## The change in volume per atom and distance to the site's neighbours of point defects in crystals that contain copper

The table below lists the change in volume per atom and distance to the site's neighbours of 6 point defects in crystals that contain copper, calculated with LDA in SIESTA.

```
crystal   crystal structure                                             defect  change in volume (%)  mean distance to neighbours (Å)
Li2CuSn               F-43m                                             25% Ni                  −1.3                             2.62
CaLiCu4                Cmmm  16.7% Zr, +0.5% biaxial strain in the (100) plane                  −0.6                             3.09
Cu3Se2              P-42_1m                                             25% Cl                  −0.2                             2.50
Cu3SbS4               I-42m                                           16.7% Zn                   2.6                             2.33
NiCu9Pt2             P4/mmm                                           11.1% Au                   4.5                             2.58
CuInS2                I-42d                         Pb-doped, cell of 32 atoms                   5.4                             2.77
```

The change in volume per atom and the distance to the site's neighbours show no clear relation in this table. With 5.4 %, the change in volume per atom of Pb-doped CuInS2 is the largest in the table. That of Li2CuSn with 25% Ni, −1.3 %, is the smallest.